### Table of effective electron mass and band gap for crystals of space group Pm-3m

This table collects calculated effective electron mass and band gap for 7 crystals of space group Pm-3m, obtained with r2SCAN in VASP. These calculations start from structures relaxed with another method, PBEsol. Mean atomic masses are taken from the formulas, while all other values are calculated.

| crystal | mean atomic mass (u) | electron mass (mₑ) | band gap (eV) |
|---|---|---|---|
| KNa3I4 | 77 | 0.30 | 4.33 |
| Cs3LiBr4 | 91 | 0.47 | 4.18 |
| Cs4ClF3 | 78 | 0.43 | 5.67 |
| CaPb3Se4 | 122 | 0.14 | 0.58 |
| Ca3PbSe4 | 80 | 0.15 | 1.29 |
| Ba3MgS4 | 71 | 0.23 | 1.34 |
| Rb4ClF3 | 54 | 0.48 | 5.89 |

The largest band gap in the table belongs to Rb4ClF3 (5.89 eV), the smallest to CaPb3Se4 (0.58 eV). Crystals with a larger band gap mostly have a larger effective electron mass as well, though not without exception. Against this tendency, KNa3I4 combines a larger band gap than Cs3LiBr4 (4.33 eV against 4.18 eV) with an effective electron mass that is smaller (0.30 mₑ against 0.47 mₑ).